Table of band gap, electron affinity and mean nearest-neighbour distance for films that contain zinc

The table lists the band gap, electron affinity and mean nearest-neighbour distance of 8 films that contain zinc. All values were calculated with PBEsol in GPAW.

| crystal | crystal structure | film | band gap (eV) | electron affinity (eV) | mean nearest-neighbour distance (Å) |
|---|---|---|---|---|---|
| MgZnO2(010) | Pmc2_1 | 5.6 Å | 2.096 | 3.4 | 1.89 |
| ZnCdTeSe(11-20) | R3m | 4.3 Å | 2.086 | 3.5 | 2.47 |
| ZnBi(001) | Pbca | 4.1 Å | 0.610 | 3.5 | 2.59 |
| ZnCdSeS(11-20) | P3m1 | 6.0 Å | 2.059 | 3.9 | 2.37 |
| ZnCd3Se3S(010) | Cm | 10.4 Å | 1.529 | 4.3 | 2.47 |
| ZnO(001) | rock salt | 6.4 Å | 0.735 | 4.4 | 2.11 |
| LiZnSnAs2(11-20) | – | 8 Å, Zn at the surface | 0.189 | 4.4 | 2.53 |
| ZnSiP2(11-20) | P3m1 | 7.5 Å | 0.485 | 4.7 | 2.23 |

The band gap is largest for MgZnO2(010), at 2.096 eV. It is smallest for LiZnSnAs2(11-20), at 0.189 eV. The band gap and the electron affinity tend to move in opposite directions. A larger band gap usually goes with a smaller electron affinity. An exception is ZnCd3Se3S(010). Its band gap of 1.529 eV is larger than the 0.610 eV of ZnBi(001). Its electron affinity of 4.3 eV is larger than the 3.5 eV of ZnBi(001). A mean band gap of 1.891 eV holds for the 3 crystals that contain selenium. The other crystals have a mean band gap of 0.823 eV.